Maximum gap near the Fermi level and substitution energy computed for a set of point defects in crystals that contain gallium

This table records the maximum gap near the Fermi level and substitution energy obtained for 12 point defects in crystals that contain gallium. All values were calculated with LDA in Quantum ESPRESSO.

```
crystal     crystal structure                      defect  max. gap near the Fermi level (eV)  substitution energy (eV)
GaIn5P6                    Pm  Zn-doped, cell of 24 atoms                                0.70                       0.5
AlGaB2N4                 P3m1   C-doped, cell of 32 atoms                                2.64                       4.1
GaAlP2                     Cm  In-doped, cell of 32 atoms                                1.41                       0.5
Ga3InO6                    R3  Cd-doped, cell of 40 atoms                                1.98                       4.1
AlGa4As3P2                R3m  Sb-doped, cell of 30 atoms                                0.60                       0.7
ScGaIn4N6                P3m1  Sn-doped, cell of 36 atoms                                0.20                       0.3
AlGa4P5                   R3m  Si-doped, cell of 30 atoms                                1.13                       2.3
GaInN2                   P3m1  Zn-doped, cell of 36 atoms                                0.51                       0.9
GaIn3N4                    Pm  Mg-doped, cell of 32 atoms                                0.28                       0.7
Ga4AsP3                 P-4m2  Zn-doped, cell of 32 atoms                                1.08                       0.7
AlGa5AsP5                  Pm  Zn-doped, cell of 24 atoms                                1.09                       0.8
GaAlN2                  P-4m2   C-doped, cell of 32 atoms                                2.56                       4.9
```

As a tendency, the maximum gap near the Fermi level was larger for crystals with a higher substitution energy. One exception was Zn-doped GaInN2: its substitution energy was higher than that of In-doped GaAlP2 (0.9 eV against 0.5 eV), yet its maximum gap near the Fermi level was smaller (0.51 eV against 1.41 eV).

C-doped GaAlN2 had the highest substitution energy in the table (4.9 eV), and Sn-doped ScGaIn4N6 had the lowest substitution energy (0.3 eV). Averaged over the 6 crystals that contain phosphorus, the substitution energy was 0.9 eV. For the remaining crystals the mean was 2.5 eV. The defects were neutral, and their energies were for atoms exchanged with the pure elements.